Comparing cadmium-doped crystals by density of states near the Fermi level, change in volume per atom and distance to the site's neighbours

For 14 cadmium-doped crystals, we calculated the density of states near the Fermi level, change in volume per atom and distance to the site's neighbours with PBEsol, using VASP, and gathered the results in the table.

| crystal | crystal structure | defect | DOS within 0.4 eV of the Fermi level (states/eV per atom) | change in volume (%) | mean distance to neighbours (Å) |
|---|---|---|---|---|---|
| MgIn2 | I4/mmm | Cd-doped, cell of 27 atoms | 0.431 | 0.198 | 3.199 |
| LuAl3 | P6_3/mmc | Cd-doped, cell of 24 atoms | 0.381 | 1.068 | 2.972 |
| TiSb2 | I4/mcm | Cd-doped, cell of 24 atoms | 0.551 | −0.001 | 2.972 |
| Li3Ag3Sn2 | Pmmm | Cd-doped, cell of 32 atoms | 0.301 | 1.201 | 2.964 |
| Hf4Al3 | P6/mmm | Cd-doped, cell of 28 atoms | 0.510 | 0.552 | 2.939 |
| AgAu | R-3m | Cd-doped, cell of 32 atoms | 0.288 | 0.448 | 2.895 |
| TaNbAl6 | Cmmm | Cd-doped, cell of 32 atoms | 0.214 | 1.036 | 2.846 |
| ScTaPd6 | P4/mmm | Cd-doped, cell of 32 atoms | 0.141 | 0.169 | 2.830 |
| Al2Ga2Sb3As | R3m | Cd-doped, cell of 32 atoms | 0.122 | 0.579 | 2.730 |
| YAgAu4 | F-43m | Cd-doped, cell of 24 atoms | 0.468 | 0.728 | 2.724 |
| AlRu | CsCl type | Cd-doped, cell of 32 atoms | 0.807 | 1.455 | 2.644 |
| GaFe3 | P6_3/mmc | Cd-doped, cell of 24 atoms | 0.777 | 2.474 | 2.627 |
| MnAl | CsCl type | Cd-doped, cell of 32 atoms | 0.905 | 1.859 | 2.604 |
| Li2CoNiO4 | Imma | Cd-doped, cell of 32 atoms | 0.316 | 5.262 | 2.206 |

No crystal in the table exceeds the distance to the site's neighbours of Cd-doped MgIn2, at 3.199 Å, and none falls below that of Cd-doped Li2CoNiO4, at 2.206 Å. There is a clear tendency here for a larger change in volume per atom to come with a smaller distance to the site's neighbours. The trend does not hold for Cd-doped LuAl3 and Cd-doped ScTaPd6. With 1.068 % against 0.169 %, Cd-doped LuAl3 is the one whose change in volume per atom is larger, but its distance to the site's neighbours is larger (2.972 Å against 2.830 Å).